The 8 crystals of space group Pmm2 in the table below are compared by their volume per atom and density, which were computed with UPET at the PET-OMat-S level. The column for mean atomic mass follows from the formula alone and is therefore not a calculated result.

```
crystal    mean atomic mass (u)  volume per atom (Å³)  density (g/cm³)
AlWN2                      59.7                 9.687             10.2
TiWGe2                     94.2                15.897              9.8
Co7PtSi4                   60.0                11.367              8.8
Ga3Ag3Sn2                  96.3                20.807              7.7
Nb3VP4                     56.7                15.552              6.1
Ti2CN                      30.4                10.277              4.9
Ga3As2P                    65.0                22.790              4.7
TiVSi2                     38.7                14.069              4.6
```

Crystals with a larger volume per atom tend to have a higher mean atomic mass as well, although this is a general tendency and not a strict rule. Not all crystals fit this pattern, as the case of Nb3VP4 and Co7PtSi4 shows: the volume per atom of Nb3VP4 is larger (15.552 Å³ against 11.367 Å³), while its mean atomic mass is lower (56.7 u against 60.0 u). At 22.790 Å³, the volume per atom of Ga3As2P is the largest in the table, whereas AlWN2 has the smallest volume per atom, with 9.687 Å³.